### Table of distance to the site's neighbours and change in volume per atom for point defects in crystals that contain antimony

Below are the distance to the site's neighbours and change in volume per atom of 10 point defects in crystals that contain antimony, all computed with SevenNet-0 using SevenNet.

<table>
<tr><th>crystal</th><th>crystal structure</th><th>defect</th><th>mean distance to neighbours (Å)</th><th>change in volume (%)</th></tr>
<tr><td>SrCu2Sb2</td><td>P4/nmm</td><td>25% Au</td><td>2.84</td><td>4.40</td></tr>
<tr><td>LiZnSb</td><td>Pmmn</td><td>Sr-doped, +0.5% biaxial strain in the (100) plane, cell of 24 atoms</td><td>3.24</td><td>3.51</td></tr>
<tr><td>InAuSb2</td><td>P3m1</td><td>Hg-doped, cell of 36 atoms</td><td>2.89</td><td>0.93</td></tr>
<tr><td>YbBiSb</td><td>Amm2</td><td>Pb-doped, cell of 36 atoms</td><td>3.55</td><td>0.61</td></tr>
<tr><td>In4SbAsP2</td><td>R3m</td><td>6.25% Sn</td><td>2.73</td><td>0.42</td></tr>
<tr><td>Al4Sb3As</td><td>R3m</td><td>Sn-doped, +3% biaxial strain in the (0001) plane, cell of 32 atoms</td><td>2.66</td><td>0.03</td></tr>
<tr><td>AlIn2SbP2</td><td>Imm2</td><td>Sn-doped, cell of 30 atoms</td><td>2.73</td><td>-0.06</td></tr>
<tr><td>Al2In3SbAs4</td><td>R3m</td><td>Si-doped, cell of 30 atoms</td><td>2.51</td><td>-0.09</td></tr>
<tr><td>AlGaInSb3</td><td>Cm</td><td>Mg-doped, cell of 24 atoms</td><td>2.82</td><td>-0.78</td></tr>
<tr><td>Li6BiSb</td><td>R-3m</td><td>Ge-doped, −0.5% biaxial strain in the (0001) plane, cell of 32 atoms</td><td>2.72</td><td>-1.66</td></tr>
</table>

On the whole, the change in volume per atom is larger where the distance to the site's neighbours is larger. Pb-doped YbBiSb and SrCu2Sb2 with 25% Au are an exception. With 3.55 Å against 2.84 Å, Pb-doped YbBiSb has the larger distance to the site's neighbours, yet its change in volume per atom of 0.61 % is smaller than the 4.40 % of SrCu2Sb2 with 25% Au. SrCu2Sb2 with 25% Au tops the table in change in volume per atom with 4.40 %, while Ge-doped Li6BiSb is at the bottom with -1.66 %. With 2.84 Å and 2.82 Å, SrCu2Sb2 with 25% Au and Mg-doped AlGaInSb3 are close in distance to the site's neighbours, while their change in volume per atom is clearly apart (4.40 % and -0.78 %).